Each row is one of 13 point defects in crystals that contain silicon. The columns give the maximum atomic spin moment and gap between filled and empty levels. These were calculated in the unnamed plane-wave code with HSE06. The structures come from an earlier relaxation with r2SCAN.

```
crystal     crystal structure                                      defect  max. spin moment of an atom (μB)  gap between filled and empty levels (eV)
ZrSiO4                 I4_1/a                  In-doped, cell of 60 atoms                             0.123                                     0.058
Mg2SiO4                Cmc2_1                  Sb-doped, cell of 42 atoms                             0.155                                     1.357
Tl2HgSiTe4              I-42m            H interstitial, cell of 33 atoms                             0.199                                     0.377
Si3GeO8                    C2                  Sb-doped, cell of 48 atoms                             0.203                                     2.129
RuSi                    P2_13                  Ir-doped, cell of 32 atoms                             0.215                                     0.000
HfSiO4               I4_1/amd                  Zn-doped, cell of 48 atoms                             0.357                                     0.765
ThSiO4               I4_1/amd                Th vacancy, cell of 35 atoms                             0.402                                     1.477
Si5GeN8                    Pm                   C-doped, cell of 42 atoms                             0.402                                     2.195
SiGe3O8                  C2/m  Ge vacancy (site 1 of 2), cell of 47 atoms                             0.667                                     1.466
SiC               zinc blende                   W-doped, cell of 54 atoms                             0.805                                     0.072
Ni2SiO4                spinel                   F-doped, cell of 28 atoms                             1.752                                     2.111
SiO2                 P4_12_12                                      25% Fe                             3.247                                     2.082
Cu2SiS3                    Cc                  Fe-doped, cell of 36 atoms                             3.733                                     0.000
```

In this table, the maximum atomic spin moment does not follow the gap between filled and empty levels in any clear way.